Table of maximum atomic spin moments for crystals of three elements

We calculated the maximum atomic spin moments of 11 crystals of three elements with PBEsol, using GPAW, and list them in the following table. The mean atomic mass is taken from the formulas. It is not an output of the calculations.

| crystal | structure | mean atomic mass (u) | max. spin moment of an atom (μB) |
|---|---|---|---|
| CaLi9Co2 | P6/mmm | 18.37 | 1.3 |
| ZrMnF6 | Fm-3m | 32.52 | 4.5 |
| CoNi3O4 | P2/m | 37.38 | 2.3 |
| InCuF4 | R-3m | 42.39 | 0.1 |
| ZrVS4 | Pc | 45.07 | 1.1 |
| AlFeCo2 | Heusler | 50.17 | 2.7 |
| CrAgS2 | C2/m | 56.00 | 2.5 |
| MnFe2Ni9 | P4/mmm | 57.91 | 3.1 |
| Co2CuAg | P2/m | 72.32 | 1.7 |
| Rh2Pb2O5 | P4/mmm | 77.80 | 0.7 |
| MnIrSi | Pnma | 91.75 | 3.1 |

The largest maximum atomic spin moment in the table belongs to ZrMnF6 (4.5 μB), the smallest maximum atomic spin moment to InCuF4 (0.1 μB). The table shows no clear relation between mean atomic mass and maximum atomic spin moment. Grouping the crystals by whether they contain manganese gives a mean maximum atomic spin moment of 3.6 μB for the 3 that do and 1.6 μB for the others.